### Substitution energy, distance to the site's neighbours and change in volume per atom across a set of fluorine-doped crystals

The table covers 9 fluorine-doped crystals. For each one it lists the substitution energy, distance to the site's neighbours and change in volume per atom, as calculated in the unnamed code with r2SCAN+rVV10.

| crystal | crystal structure | defect | substitution energy (eV) | mean distance to neighbours (Å) | change in volume (%) |
|---|---|---|---|---|---|
| SrCuO2 | P4/mmm | F-doped, cell of 32 atoms | -1.66 | 2.070 | 0.77 |
| SrCu2O3 | Cmmm | F-doped, cell of 36 atoms | -1.07 | 2.081 | 0.55 |
| MgCu2O3 | Pmmn | F-doped, cell of 48 atoms | -0.70 | 2.074 | 0.50 |
| MoO3 | P2_1/m | F-doped, cell of 32 atoms | -0.55 | 2.042 | -0.20 |
| ReW3SeS7 | P3m1 | F-doped, cell of 36 atoms | 0.00 | 2.281 | -1.26 |
| SnO | P4/nmm | F-doped, cell of 32 atoms | 0.06 | 2.367 | -1.62 |
| Ti2AlN | P6_3/mmc | F-doped, cell of 32 atoms | 1.09 | 2.215 | 0.50 |
| LuScAl2O6 | P-3m1 | F-doped, cell of 30 atoms | 1.89 | 1.883 | 1.09 |
| Ti3O | P-31c | F-doped, cell of 48 atoms | 2.10 | 2.187 | 0.41 |

If we sort the table by distance to the site's neighbours, F-doped SnO comes out on top with 2.367 Å and F-doped LuScAl2O6 at the bottom with 1.883 Å. As a rule, the crystals with a larger distance to the site's neighbours have a smaller change in volume per atom, though the rule is not strict. A counterexample is F-doped SrCu2O3, which has a larger distance to the site's neighbours than F-doped MoO3 (2.081 Å against 2.042 Å) and still a change in volume per atom that is larger (0.55 % against -0.20 %).